# Table: mean nearest-neighbour distance and effective hole mass of crystals of space group C2

Below are mean nearest-neighbour distance and effective hole mass of 9 crystals of space group C2. All values come from PBE calculations run in GPAW 26.7.0.

```
crystal       mean nearest-neighbour distance (Å)  hole mass (mₑ)
Al5Sb2As3                                    2.53            0.22
GaAgSeS                                      2.43            0.23
TeSe5                                        2.45            0.33
Al5Sb2P3                                     2.45            0.33
GaInTeSe                                     2.72            0.45
Si2Se3S                                      2.24            1.05
SiSn3S8                                      2.30            1.05
Zr3Hf3Ti2O16                                 1.98            3.34
CsRb3Ga4S8                                   2.63            3.56
```

CsRb3Ga4S8 has the largest effective hole mass (3.56 mₑ), Al5Sb2As3 the smallest (0.22 mₑ). This table shows no consistent relation between the mean nearest-neighbour distance and the effective hole mass. Mean effective hole mass: 0.52 mₑ for the 4 crystals that contain selenium, 1.70 mₑ for the rest.